Here are 6 yttrium vacancies in crystals that contain silicon. For each one we give the maximum shift of a host atom and defect formation energy, calculated with PBEsol in VASP 6.6.1.

| crystal | crystal structure | defect | max. shift of a host atom (Å) | defect formation energy (eV) |
|---|---|---|---|---|
| YRu2Si2 | I4/mmm | Y vacancy, cell of 24 atoms | 0.02 | 5.283 |
| YNi2Si2 | I4/mmm | Y vacancy, cell of 24 atoms | 0.04 | 5.067 |
| Y2Pt2SiTe | R3m | Y vacancy (10-fold site), cell of 23 atoms | 0.98 | 3.612 |
| YSi2 | P6/mmm | Y vacancy, cell of 23 atoms | 0.05 | 3.509 |
| Y3Si2F | P-4m2 | Y vacancy (16-fold site), cell of 23 atoms | 0.72 | 2.465 |
| Y3SiF5 | P-62m | Y vacancy, cell of 26 atoms | 1.79 | 2.021 |

In most cases a larger maximum shift of a host atom goes with a lower defect formation energy. Take the Y vacancy in Y2Pt2SiTe and the Y vacancy in YSi2. The maximum shift of a host atom of the Y vacancy in Y2Pt2SiTe is larger, 0.98 Å against 0.05 Å. But its defect formation energy is higher, 3.612 eV against 3.509 eV. The largest maximum shift of a host atom belongs to the Y vacancy in Y3SiF5 (1.79 Å). The smallest maximum shift of a host atom belongs to the Y vacancy in YRu2Si2 (0.02 Å). Each defect is neutral. Its energy is counted for atoms exchanged with the pure elements.